## Calculated density and volume per atom of crystals that contain bismuth

Using VASP with PBE, we obtained the density and volume per atom of 11 crystals that contain bismuth, listed below. The mean atomic mass is set by the formula, not by the calculations.

| crystal | structure | density (g/cm³) | volume per atom (Å³) | mean atomic mass (u) |
|---|---|---|---|---|
| GeBiH3 | I4/mcm | 7.63 | 12.39 | 56.9 |
| Al2B4Bi | P4/mmm | 5.47 | 13.28 | 43.7 |
| InBiO4 | P2/c | 7.83 | 13.71 | 64.6 |
| Bi2H3 | P6/mmm | 6.98 | 20.03 | 84.2 |
| Dy2BiP3 | P-6m2 | 7.68 | 22.59 | 104.5 |
| AuBi | rock salt | 12.85 | 26.24 | 203.0 |
| BiAs | rock salt | 8.56 | 27.53 | 142.0 |
| BiTe4 | Cmmm | 6.85 | 34.87 | 143.9 |
| Bi6Te | P1 | 9.29 | 35.27 | 197.4 |
| Bi2Te | P4_2/nmc | 8.07 | 37.41 | 181.9 |
| GaBiSe4 | P4mm | 4.00 | 41.12 | 99.1 |

In this set, the volume per atom spans 12.39 Å³ (GeBiH3) to 41.12 Å³ (GaBiSe4). Crystals with a higher mean atomic mass tend to have a larger volume per atom as well. Compare AuBi and GaBiSe4: the mean atomic mass is higher for AuBi (203.0 u against 99.1 u), while the volume per atom of AuBi is smaller (26.24 Å³ against 41.12 Å³). On average, the volume per atom is 35.85 Å³ for the 3 crystals that contain tellurium and 22.11 Å³ for the others.